**Calculated maximum zone-centre phonon frequency without LO shift, density of states near the Fermi level and mean nearest-neighbour distance of crystals that contain tungsten**

For 9 crystals that contain tungsten, the maximum zone-centre phonon frequency without LO shift, density of states near the Fermi level and mean nearest-neighbour distance were calculated with PBE, using VASP 6.6.1, and the results are collected in the table.

```
crystal             max. phonon at Γ, no LO shift (cm⁻¹)  DOS within 0.2 eV of the Fermi level (states/eV per atom)  mean nearest-neighbour distance (Å)
TaAlWMo (F-43m)                                      309                                                        1.1                               2.7639
RuWN2 (P4/mmm)                                       360                                                        0.8                               2.1337
TaW (Cmme)                                           193                                                        0.7                               2.7541
Al3W (I4/mmm)                                        365                                                        0.7                               2.7122
AlNi2W (Heusler)                                     296                                                        0.7                               2.5564
AlCo2W (P4/mmm)                                      346                                                        0.5                               2.5503
ZrW2 (cubic Laves)                                   256                                                        0.5                               2.8631
WC2 (P6_222)                                         692                                                        0.3                               2.1638
VWCN (Pmm2)                                          668                                                        0.1                               2.1380
```

In the maximum zone-centre phonon frequency without LO shift column, the top value is found for WC2 and the bottom value for TaW, 692 cm⁻¹ and 193 cm⁻¹ respectively. In most pairs of crystals, the one with the larger mean nearest-neighbour distance has the lower maximum zone-centre phonon frequency without LO shift.

Compare Al3W with AlCo2W: although Al3W has the larger mean nearest-neighbour distance, 2.7122 Å as opposed to 2.5503 Å, its maximum zone-centre phonon frequency without LO shift (365 cm⁻¹) is higher than that of AlCo2W (346 cm⁻¹). Close agreement in mean nearest-neighbour distance between RuWN2 and VWCN, at 2.1337 Å and 2.1380 Å, is not matched in maximum zone-centre phonon frequency without LO shift, which comes to 360 cm⁻¹ and 668 cm⁻¹ respectively.